**Silicon vacancies: maximum shift of a host atom, outward shift of the neighbours and defect formation energy**

The table lists 8 silicon vacancies with their maximum shift of a host atom, outward shift of the neighbours and defect formation energy. All values were calculated with LDA in VASP.

```
crystal    crystal structure                                                                                       defect  max. shift of a host atom (Å)  mean outward shift of neighbours (Å)  defect formation energy (eV)
CoNi3Si8                Pmmm                                         Si vacancy (next to 1 Co and 3 Ni), cell of 23 atoms                           0.06                                 0.033                         1.734
RuSi                   P2_13                                                                 Si vacancy, cell of 31 atoms                           0.10                                -0.043                         1.825
HfTi2WSi8                 Pm                                                   Si vacancy (site 3 of 8), cell of 23 atoms                           0.20                                -0.041                         0.513
TiVSi4                  P2/c                                    Si vacancy (next to 5 Si, 2 Ti and 3 V), cell of 23 atoms                           0.24                                -0.058                         2.355
Si3SnO8                 Cmmm                                                   Si vacancy (site 1 of 2), cell of 23 atoms                           0.25                                 0.145                        14.120
SnSiO4                  Cmmm                                                                 Si vacancy, cell of 23 atoms                           0.35                                 0.199                        14.337
Si2GeSn                 Pmm2  Si vacancy (next to 2 Si and 2 Sn), +2% biaxial strain in the (001) plane, cell of 31 atoms                           0.49                                -0.261                         2.263
Si5Sn                    P-1                                                   Si vacancy (site 1 of 5), cell of 23 atoms                           0.90                                 0.244                         2.824
```

The highest defect formation energy in the table belongs to the Si vacancy in SnSiO4, at 14.337 eV. The lowest belongs to the Si vacancy in HfTi2WSi8, at 0.513 eV. In most cases, the crystal with the larger maximum shift of a host atom also has the higher defect formation energy. Some pairs break this pattern. The Si vacancy in Si2GeSn and the Si vacancy in Si3SnO8 form an exception. The maximum shift of a host atom of the Si vacancy in Si2GeSn is 0.49 Å, against 0.25 Å for the Si vacancy in Si3SnO8. The defect formation energy of the Si vacancy in Si2GeSn is 2.263 eV, which is lower than the 14.120 eV of the Si vacancy in Si3SnO8. Split the table by whether the crystals contain tin. The 4 that do have a mean defect formation energy of 8.386 eV. The others average 1.607 eV.

Defect energies are given for neutral defects. The reference for exchanged atoms is the pure elements.